**Calculated transverse speed of sound and formation energy for crystals of space group I4/mmm**

For 12 crystals of space group I4/mmm we have calculated the transverse speed of sound and formation energy with PET-OMAD-S, using UPET 0.3.1, and the results are collected in the following table.

```
crystal   transverse speed of sound (km/s)  formation energy (eV/atom)
Te5Se3                                1.48                       0.027
Ga4Ag3                                0.92                       0.010
Al2Cu                                 2.00                      -0.106
W4Mo3                                 2.65                      -0.004
Cd5Te4Se                              1.75                      -0.291
TiGa3                                 3.11                      -0.431
TlCu2Se2                              1.47                      -0.236
ScZn2                                 2.71                      -0.277
Ca2ZnH6                               3.48                      -0.400
Hf2TaC3                               3.57                      -0.941
Zn2Pd3                                2.18                      -0.516
Sn4PbS5                               2.08                      -0.478
```

The formation energy is highest for Te5Se3, where it reaches 0.027 eV/atom, and lowest for Hf2TaC3, where it comes to -0.941 eV/atom. The table suggests that the transverse speed of sound generally runs against the formation energy: crystals whose formation energy is higher mostly have a transverse speed of sound that is lower.

W4Mo3 is one case that doesn't fit. Its formation energy of -0.004 eV/atom is higher than the -0.291 eV/atom of Cd5Te4Se. Its transverse speed of sound of 2.65 km/s is higher than the 1.75 km/s of Cd5Te4Se. A further exception appears when we compare ScZn2 with Sn4PbS5. Although ScZn2 has a higher formation energy than Sn4PbS5, -0.277 eV/atom as opposed to -0.478 eV/atom, its transverse speed of sound is higher, at 2.71 km/s compared with 2.08 km/s.